## Computed effective electron mass, density, band gap and volume per atom in crystals that contain barium

For 10 crystals that contain barium I calculated the effective electron mass, density, band gap and volume per atom with mBEEF, using VASP. The results are in the table.

\begin{tabular}{lrrrr}
\hline
crystal & electron mass (mₑ) & density (g/cm³) & band gap (eV) & volume per atom (Å³) \\
\hline
Ba4ClF7 (Pm) & 0.564 & 4.66 & 6.89 & 21.3 \\
BaNa2SiS4 (I-42m) & 0.511 & 2.83 & 3.69 & 24.9 \\
BaSr5O6 (P-62m) & 0.755 & 5.21 & 3.57 & 17.8 \\
BaSr2O3 (Cmcm) & 0.763 & 5.42 & 3.41 & 18.4 \\
BaNa2SiSe4 (I-42m) & 0.474 & 3.84 & 3.05 & 28.5 \\
Ba2MgS3 (P-3m1) & 0.498 & 3.98 & 2.79 & 27.5 \\
BaNa2SiTe4 (I-42m) & 0.429 & 4.16 & 1.78 & 36.0 \\
Ba2NiPtO6 (P3m1) & 2.466 & 7.08 & 1.28 & 14.6 \\
Ba2AuN (R3m) & 0.445 & 7.05 & 1.13 & 28.6 \\
BaSrPb2O6 (Imm2) & 0.487 & 7.86 & 0.39 & 15.5 \\
\hline
\end{tabular}

The volume per atom and the effective electron mass tended to move in opposite directions: where the volume per atom was larger, the effective electron mass was mostly smaller. Ba4ClF7 and BaSrPb2O6 did not fit this. The volume per atom of Ba4ClF7 was larger (21.3 Å³ against 15.5 Å³), but its effective electron mass was larger, 0.564 mₑ against 0.487 mₑ. Down one group, the effective electron mass decreased at each step, as the series BaNa2SiS4 0.511 mₑ, BaNa2SiSe4 0.474 mₑ, BaNa2SiTe4 0.429 mₑ showed.